## Calculated mean nearest-neighbour distance and formation energy of crystals that contain ruthenium

Below are the mean nearest-neighbour distance and formation energy of 14 crystals that contain ruthenium, as calculated using PBE in CP2K. Mean atomic masses are taken from the formulae rather than from the calculations.

| crystal | mean nearest-neighbour distance (Å) | mean atomic mass (u) | formation energy (eV/atom) |
|---|---|---|---|
| HfRuN2 (P4/mmm) | 2.213 | 76.89 | -0.68 |
| Ti5AlRuC3 (R3m) | 2.243 | 40.34 | -0.74 |
| CoRu2Si6 (P-3m1) | 2.366 | 47.73 | -0.27 |
| NiPtRu2Si4 (Pm) | 2.392 | 71.03 | -0.62 |
| PdRuSi2 (Pmn2_1) | 2.426 | 65.91 | -0.58 |
| PdRuSi2 (Pmc2_1) | 2.428 | 65.91 | -0.57 |
| PtRuSiGe (Pmc2_1) | 2.450 | 99.22 | -0.49 |
| IrRuSiGe (Pmn2_1) | 2.479 | 98.50 | -0.40 |
| AuRuGe2 (Pmn2_1) | 2.515 | 110.82 | -0.06 |
| Al4NiPtIrRu (Pmmm) | 2.559 | 81.87 | -0.82 |
| VRu (CsCl type) | 2.608 | 76.01 | -0.23 |
| Ru2W (P-3m1) | 2.618 | 128.66 | 0.20 |
| RhRu2 (CdI2 type) | 2.658 | 101.68 | 0.05 |
| TiNb2Ru3 (P4/mmm) | 2.705 | 89.48 | -0.38 |

The data suggest that the mean nearest-neighbour distance is generally larger for crystals with a higher mean atomic mass. This does not hold for every pair. PtRuSiGe has the higher mean atomic mass (99.22 u against 76.01 u for VRu), yet its mean nearest-neighbour distance is smaller: 2.450 Å against 2.608 Å. The mean nearest-neighbour distance ranges from 2.213 Å for HfRuN2 to 2.705 Å for TiNb2Ru3.

These results say nothing about whether every crystal listed can be synthesised. Some are known only from calculation.